The following table gives the density of states near the Fermi level, outward shift of the neighbours and defect formation energy for 13 point defects in crystals that contain silicon. These values come from PBEsol calculations carried out in GPAW.

<table>
<tr><th>crystal</th><th>crystal structure</th><th>defect</th><th>DOS within 0.4 eV of the Fermi level (states/eV per atom)</th><th>mean outward shift of neighbours (Å)</th><th>defect formation energy (eV)</th></tr>
<tr><td>W4Si5Ge3</td><td>Pm</td><td>Si vacancy (site 5 of 5), cell of 23 atoms</td><td>0.4</td><td>-0.03</td><td>2.5</td></tr>
<tr><td>W2MoSi6</td><td>Fmmm</td><td>Si vacancy (next to 1 Mo, 5 Si and 4 W), cell of 26 atoms</td><td>0.3</td><td>-0.01</td><td>3.1</td></tr>
<tr><td>W2MoSi3Ge3</td><td>Cm</td><td>Ge vacancy (next to 2 Ge, 2 Mo, 3 Si and 3 W), cell of 26 atoms</td><td>0.3</td><td>-0.05</td><td>2.1</td></tr>
<tr><td>TaSi5Ge6</td><td>P-4m2</td><td>Si-on-Ge antisite (site 1 of 3), cell of 24 atoms</td><td>0.3</td><td>-0.05</td><td>-0.1</td></tr>
<tr><td>NbAlSiC</td><td>R3m</td><td>Si-on-Al antisite, cell of 28 atoms</td><td>0.3</td><td>-0.07</td><td>0.4</td></tr>
<tr><td>Si2GeC</td><td>R3m</td><td>Si-on-C antisite, cell of 28 atoms</td><td>0.3</td><td>0.32</td><td>-0.2</td></tr>
<tr><td>SiGe2Pb</td><td>R3m</td><td>Ge vacancy (next to 3 Pb and 1 Si), cell of 27 atoms</td><td>0.3</td><td>-0.44</td><td>0.1</td></tr>
<tr><td>HfSi2</td><td>Cmcm</td><td>Si vacancy (next to 4 Hf and 4 Si), cell of 29 atoms</td><td>0.2</td><td>-0.01</td><td>1.7</td></tr>
<tr><td>Si4GeC</td><td>P3m1</td><td>Si vacancy (site 3 of 4), cell of 23 atoms</td><td>0.2</td><td>0.21</td><td>2.5</td></tr>
<tr><td>NaAlSi</td><td>P4/nmm</td><td>Na vacancy, cell of 23 atoms</td><td>0.2</td><td>-0.05</td><td>1.1</td></tr>
<tr><td>SiP2</td><td>Pa-3</td><td>P vacancy, cell of 23 atoms</td><td>0.2</td><td>0.05</td><td>2.0</td></tr>
<tr><td>Li2Ga2SiGe</td><td>P-4m2</td><td>Si vacancy, cell of 23 atoms</td><td>0.2</td><td>0.11</td><td>1.4</td></tr>
<tr><td>Si5Ge2C</td><td>Pmm2</td><td>Si vacancy (site 2 of 3), cell of 31 atoms</td><td>0.1</td><td>-0.30</td><td>1.8</td></tr>
</table>

Ordering the crystals by outward shift of the neighbours does not produce a recognizable trend in the defect formation energy. The defect formation energy spans from -0.2 eV for the Si-on-C antisite in Si2GeC to 3.1 eV for the Si vacancy in W2MoSi6.